Table of band gap and effective electron mass for crystals that contain zirconium

The table below lists the band gap and effective electron mass of 8 crystals that contain zirconium, all calculated with PBE in Quantum ESPRESSO. The geometries used here were relaxed with PBEsol first.

```
crystal            band gap (eV)  electron mass (mₑ)
ZrHf2SiO8 (I-4m2)           4.25                0.61
ZrHfO4 (I-4m2)              4.13                0.66
ZrSi4GeN8 (F-43m)           2.92                0.30
ZrSi4GeN8 (Pm)              2.59                0.76
Zr3Si3N8 (R3)               2.51                1.09
ZrHfPb2O6 (Fm-3m)           2.48                0.27
BaZrCl2O2 (P4mm)            1.88                0.75
Zr2HfSnS8 (I-4)             0.90                0.52
```

The largest band gap belongs to ZrHf2SiO8 (4.25 eV), the smallest to Zr2HfSnS8 (0.90 eV). There is no clear trend linking band gap to effective electron mass among these crystals. For the 4 crystals that contain oxygen, the band gap averages 3.19 eV. The others average 2.23 eV. Calculations like these don't tell us whether all of these crystals can actually be made. Some of them exist only on paper.